For 12 crystals of space group Cmmm that contain oxygen, we calculate the maximum atomic spin moments with r2SCAN, running the calculations in VASP, and collect the results in the table below. The atomic positions and cell shapes are relaxed beforehand with PBE. One column, the mean atomic mass, stands apart: the formula determines it, not the calculations.

| crystal | mean atomic mass (u) | max. spin moment of an atom (μB) |
|---|---|---|
| VCrO4 | 27.82 | 2.50 |
| TiNbV2O8 | 30.89 | 1.42 |
| Cr3MoO8 | 31.66 | 2.63 |
| NbCrO4 | 34.82 | 2.84 |
| CrMoO4 | 35.32 | 2.71 |
| TiRuO4 | 35.49 | 1.51 |
| MnMoO4 | 35.81 | 3.76 |
| HfV3S4O4 | 43.63 | 1.38 |
| TaNb2VO8 | 45.47 | 2.17 |
| TaCrO4 | 49.49 | 2.83 |
| HfTiTa2O8 | 59.69 | 0.84 |
| RuPbO4 | 62.04 | 1.58 |

The maximum atomic spin moment and the mean atomic mass show no clear relation in this table. The series VCrO4 2.50 μB, NbCrO4 2.84 μB, TaCrO4 2.83 μB shows no steady trend in the maximum atomic spin moment down the group.